**Computed band gap and lattice parameter a in crystals of space group P3 that contain arsenic**

For this exercise I calculated the band gap and lattice parameter a of 8 crystals of space group P3 that contain arsenic with PBEsol, running VASP, and collected the results in the table below. The mean atomic mass column is taken from the formula, not from the calculations.

```json
[
  {"crystal": "CaLi2MgAsPO8", "band gap (eV)": 4.333, "mean atomic mass (u)": 22, "a (Å)": 5.0503},
  {"crystal": "SrLi2MgAsPO8", "band gap (eV)": 4.346, "mean atomic mass (u)": 26, "a (Å)": 5.0730},
  {"crystal": "Li2MgPbAsPO8", "band gap (eV)": 4.243, "mean atomic mass (u)": 34, "a (Å)": 5.0789},
  {"crystal": "BaLi2MgAsPO8", "band gap (eV)": 4.303, "mean atomic mass (u)": 29, "a (Å)": 5.1183},
  {"crystal": "Al2Ga3InAsN5", "band gap (eV)": 1.318, "mean atomic mass (u)": 44, "a (Å)": 5.7769},
  {"crystal": "Al5GaAsPN4", "band gap (eV)": 0.550, "mean atomic mass (u)": 31, "a (Å)": 5.8801},
  {"crystal": "Hf3Ru3BiAs2", "band gap (eV)": 0.000, "mean atomic mass (u)": 133, "a (Å)": 6.7150},
  {"crystal": "Ca3Ag3As2P", "band gap (eV)": 0.000, "mean atomic mass (u)": 69, "a (Å)": 7.0470}
]
```

On the whole, lattice parameter a falls as band gap rises in this table, though not in every case. Compare SrLi2MgAsPO8 with CaLi2MgAsPO8: with band gap values of 4.346 eV and 4.333 eV, the band gap of SrLi2MgAsPO8 is larger. Its lattice parameter a, however, is larger, at 5.0730 Å against 5.0503 Å.

A mean band gap of 4.306 eV holds for the 4 crystals that contain oxygen, and one of 0.467 eV for all others. Take the series CaLi2MgAsPO8 4.333 eV, SrLi2MgAsPO8 4.346 eV, BaLi2MgAsPO8 4.303 eV. One element goes down its group step by step, yet the band gap does not change in one direction.

Keep in mind that these calculations say nothing about whether each crystal can actually be made. Some are known only on paper.